**Worked example: formation energy and Young's modulus of crystals of two elements**

We look at 9 crystals of two elements. The table gives their formation energy and Young's modulus. The values were calculated in VASP with PBEsol.

```json
[
  {"crystal": "MgF2", "structure": "rutile", "formation energy (eV/atom)": -3.5698, "Young's modulus (GPa)": 132},
  {"crystal": "Cs2Se3", "structure": "Cmc2_1", "formation energy (eV/atom)": -0.8382, "Young's modulus (GPa)": 18},
  {"crystal": "InSe", "structure": "Pnnm", "formation energy (eV/atom)": -0.4676, "Young's modulus (GPa)": 49},
  {"crystal": "Ca3Pb", "structure": "Cu3Au type", "formation energy (eV/atom)": -0.4171, "Young's modulus (GPa)": 59},
  {"crystal": "Al3Pt", "structure": "P-6m2", "formation energy (eV/atom)": -0.3905, "Young's modulus (GPa)": 83},
  {"crystal": "MnSe", "structure": "rock salt", "formation energy (eV/atom)": -0.3043, "Young's modulus (GPa)": 92},
  {"crystal": "CdCu", "structure": "P4/mmm", "formation energy (eV/atom)": 0.0510, "Young's modulus (GPa)": 77},
  {"crystal": "AlIn3", "structure": "Cu3Au type", "formation energy (eV/atom)": 0.1103, "Young's modulus (GPa)": 17},
  {"crystal": "Ir2Sb", "structure": "antifluorite", "formation energy (eV/atom)": 0.1927, "Young's modulus (GPa)": 188}
]
```

In this table, knowing the Young's modulus does not tell us much about the formation energy. The formation energy ranges from -3.5698 eV/atom for MgF2 to 0.1927 eV/atom for Ir2Sb.